### Calculated formation energy, linear thermal expansion coefficient at 300 K and density of crystals that contain indium

Calculations with r2SCAN, carried out in VASP, provided the formation energy, linear thermal expansion coefficient at 300 K and density of the 8 crystals that contain indium given in the table.

```json
[
  {"crystal": "NbInO4 (P2/c)", "formation energy (eV/atom)": -2.557, "linear thermal expansion at 300 K (×10⁻⁶/K)": 4.2, "density (g/cm³)": 6.2},
  {"crystal": "In2Pd (antifluorite)", "formation energy (eV/atom)": -0.475, "linear thermal expansion at 300 K (×10⁻⁶/K)": 13.9, "density (g/cm³)": 8.5},
  {"crystal": "InPd3 (Cu3Au type)", "formation energy (eV/atom)": -0.468, "linear thermal expansion at 300 K (×10⁻⁶/K)": 13.3, "density (g/cm³)": 11.2},
  {"crystal": "InAs (zinc blende)", "formation energy (eV/atom)": -0.395, "linear thermal expansion at 300 K (×10⁻⁶/K)": 5.4, "density (g/cm³)": 5.5},
  {"crystal": "InAu2 (I4/mmm)", "formation energy (eV/atom)": -0.179, "linear thermal expansion at 300 K (×10⁻⁶/K)": 24.7, "density (g/cm³)": 14.5},
  {"crystal": "In2Ru (Fddd)", "formation energy (eV/atom)": -0.023, "linear thermal expansion at 300 K (×10⁻⁶/K)": 12.8, "density (g/cm³)": 10.0},
  {"crystal": "V2In (I4/mmm)", "formation energy (eV/atom)": -0.013, "linear thermal expansion at 300 K (×10⁻⁶/K)": 8.6, "density (g/cm³)": 7.5},
  {"crystal": "InCu3 (Cu3Au type)", "formation energy (eV/atom)": 0.027, "linear thermal expansion at 300 K (×10⁻⁶/K)": 18.6, "density (g/cm³)": 9.1}
]
```

The densities and linear thermal expansion coefficients at 300 K in the table are broadly correlated: crystals with a higher density mostly show a larger linear thermal expansion coefficient at 300 K. One deviation from the trend is found when InPd3 is compared with InCu3: with a higher density (11.2 g/cm³ against 9.1 g/cm³), InPd3 nevertheless has a linear thermal expansion coefficient at 300 K that is smaller (13.3 ×10⁻⁶/K against 18.6 ×10⁻⁶/K). The largest linear thermal expansion coefficient at 300 K in the table is found for InAu2, at 24.7 ×10⁻⁶/K, and the smallest for NbInO4, at 4.2 ×10⁻⁶/K.